This table covers 6 crystals of space group P4/mmm that contain osmium. It shows density and lattice parameter a. These were computed with PBEsol, using VASP.

```
crystal,density (g/cm³),a (Å)
NiPt2Os,19.423,3.78
Al2Os6C,16.585,4.01
Fe2PtOs,16.125,3.83
Ba2TaOsO6,9.333,4.06
Sr2ZrOsO6,6.988,4.02
OsTcO6,6.138,5.28
```

Sort the crystals by density. The lattice parameter a then mostly falls along the list. So a higher density tends to go with a smaller lattice parameter a. The tendency does not hold for Al2Os6C and Fe2PtOs. The density is 16.585 g/cm³ for Al2Os6C and 16.125 g/cm³ for Fe2PtOs. The lattice parameter a is 4.01 Å for Al2Os6C and 3.83 Å for Fe2PtOs, so larger for Al2Os6C. Group the crystals. 3 of them contain oxygen, with a mean lattice parameter a of 4.45 Å. The others give a mean of 3.87 Å.